Computed values for crystals that contain sulfur: bulk modulus and mean nearest-neighbour distance

The following table contains the bulk modulus and mean nearest-neighbour distance of 12 crystals that contain sulfur. None of the values are measured. They were obtained from calculations with MACE-MPA-0 in MACE. The mean atomic mass is not a result of the calculations. It follows directly from the chemical formula.

| crystal | structure | mean atomic mass (u) | bulk modulus (GPa) | mean nearest-neighbour distance (Å) |
|---|---|---|---|---|
| YTiSO6 | P312 | 29 | 143.2 | 1.825 |
| CaTiSO2 | P4/mmm | 30 | 124.8 | 2.206 |
| TaCrS2O2 | Cmmm | 55 | 108.9 | 2.157 |
| PdPtS2 | I4_122 | 91 | 107.5 | 2.346 |
| HfSiS4 | I4_1/amd | 56 | 80.3 | 2.211 |
| Sc3InFe2S8 | R-3m | 44 | 79.9 | 2.412 |
| LiLu4AlS8 | F-43m | 71 | 57.1 | 2.467 |
| Zn5Te2SeS2 | C222 | 73 | 52.0 | 2.482 |
| HfWS8 | P422 | 62 | 51.6 | 2.315 |
| Li5TaS5 | C2/m | 34 | 45.2 | 2.450 |
| Hf4TeS7 | R3m | 89 | 38.3 | 2.579 |
| Na3PSe2S2 | Cc | 40 | 21.5 | 2.423 |

Among the crystals in the table, YTiSO6 has the highest bulk modulus, at 143.2 GPa, and Na3PSe2S2 the lowest, at 21.5 GPa. The bulk modulus and the mean nearest-neighbour distance tend to move in opposite directions: most crystals with a higher bulk modulus have a smaller mean nearest-neighbour distance. Not every pair follows this rule. With 52.0 GPa against 21.5 GPa, Zn5Te2SeS2 has a higher bulk modulus than Na3PSe2S2, but its mean nearest-neighbour distance is larger: 2.482 Å compared with 2.423 Å. Sc3InFe2S8 and HfWS8 also do not follow the tendency. Of the two, Sc3InFe2S8 has the higher bulk modulus, 79.9 GPa against 51.6 GPa. Its mean nearest-neighbour distance, however, is larger, at 2.412 Å against 2.315 Å for HfWS8. Of the crystals listed, 3 contain oxygen. Their mean bulk modulus is 125.6 GPa, while the mean for all others is 59.3 GPa. Whether all of these crystals can be prepared is not something calculations of this kind can show. Some of them have so far been described only in theory.